**Mean nearest-neighbour distance, density and minimum direct gap of crystals of two elements**

This table contains calculated values of the mean nearest-neighbour distance, density and minimum direct gap for 11 crystals of two elements. The calculations were made with WC in Quantum ESPRESSO.

| crystal | mean nearest-neighbour distance (Å) | density (g/cm³) | minimum direct gap (eV) |
|---|---|---|---|
| Rb2Te (antifluorite) | 3.66 | 3.29 | 2.220 |
| MgTe (zinc blende) | 2.79 | 3.76 | 2.343 |
| ScN (P6_3/mmc) | 2.13 | 3.72 | 1.077 |
| WO3 (P4/nmm) | 1.83 | 6.91 | 0.595 |
| NaP3 (R-3m) | 2.24 | 1.56 | 0.751 |
| CdSe (zinc blende) | 2.64 | 5.61 | 0.407 |
| ZnS (zinc blende) | 2.32 | 4.19 | 2.017 |
| CaF2 (fluorite) | 2.35 | 3.25 | 7.534 |
| KF (rock salt) | 2.66 | 2.57 | 6.248 |
| PbS (rock salt) | 2.95 | 7.73 | 0.165 |
| SnO2 (P3_121) | 1.96 | 5.05 | 1.755 |

Among the crystals listed, the density is highest for PbS at 7.73 g/cm³ and lowest for NaP3 at 1.56 g/cm³. Where the minimum direct gap is larger, the density is usually lower. MgTe does not follow this tendency. Compared with NaP3, it has the larger minimum direct gap (2.343 eV against 0.751 eV), but the higher density (3.76 g/cm³ against 1.56 g/cm³).